Formation energy, shear modulus, elastic constant C12 and mean nearest-neighbour distance for crystals of two elements

We calculated the formation energy, shear modulus, elastic constant C12 and mean nearest-neighbour distance of 7 crystals of two elements with PBE+D3, using VASP 6.6.1. The values are collected below.

| crystal | structure | formation energy (eV/atom) | shear modulus (GPa) | C12 (GPa) | mean nearest-neighbour distance (Å) |
|---|---|---|---|---|---|
| MgTe | rock salt | -0.8555 | 34 | 25.59 | 2.9574 |
| Mg3P2 | P-3m1 | -0.7087 | 31 | 58.16 | 2.5682 |
| ZnSe | zinc blende | -0.7039 | 28 | 52.57 | 2.4515 |
| BP | zinc blende | -0.4629 | 166 | 75.80 | 1.9587 |
| SiC | P6_3mc | -0.2886 | 189 | 107.59 | 1.8882 |
| SiC | zinc blende | -0.2883 | 190 | 130.65 | 1.8906 |
| SiC | wurtzite | -0.2847 | 188 | 105.13 | 1.8868 |

Of all entries, SiC (zinc blende) reaches the highest elastic constant C12 with 130.65 GPa, while MgTe stays at 25.59 GPa, the lowest value listed. Sorting by shear modulus roughly sorts by elastic constant C12 too: a higher shear modulus mostly goes with a higher elastic constant C12. The tendency does not hold for MgTe and Mg3P2. With a shear modulus of 34 GPa against 31 GPa, MgTe still has an elastic constant C12 of 25.59 GPa, which is lower than the 58.16 GPa of Mg3P2. Averaged over the 3 crystals that contain carbon, the elastic constant C12 is 114.46 GPa. For the rest it is 53.03 GPa.